Calculations with vdW-DF-C09 in SIESTA 5.4.2 gave the density of states near the Fermi level and energy above the bulk shown here. The set covers 6 sheets that contain tellurium.

| crystal | form | DOS within 0.2 eV of the Fermi level (states/eV per atom) | energy above the bulk (J/m²) |
|---|---|---|---|
| NbTeS | 3 layers | 1.11 | 0.54 |
| NiSb2Te4 | single layer | 0.73 | 0.56 |
| CoTe2 | 2 layers | 0.66 | 0.94 |
| GaSbTeSe2 | single layer | 0.31 | 0.45 |
| ZrTeSe | 2 layers | 0.22 | 0.45 |
| HfTeS | 3 layers | 0.21 | 0.42 |

A higher energy above the bulk usually goes with a higher density of states near the Fermi level in this table. The trend fails for CoTe2 against NbTeS. Energy above the bulk: 0.94 J/m² and 0.54 J/m². Density of states near the Fermi level: 0.66 states/eV per atom and 1.11 states/eV per atom. The density of states near the Fermi level of CoTe2 is lower despite the higher energy above the bulk.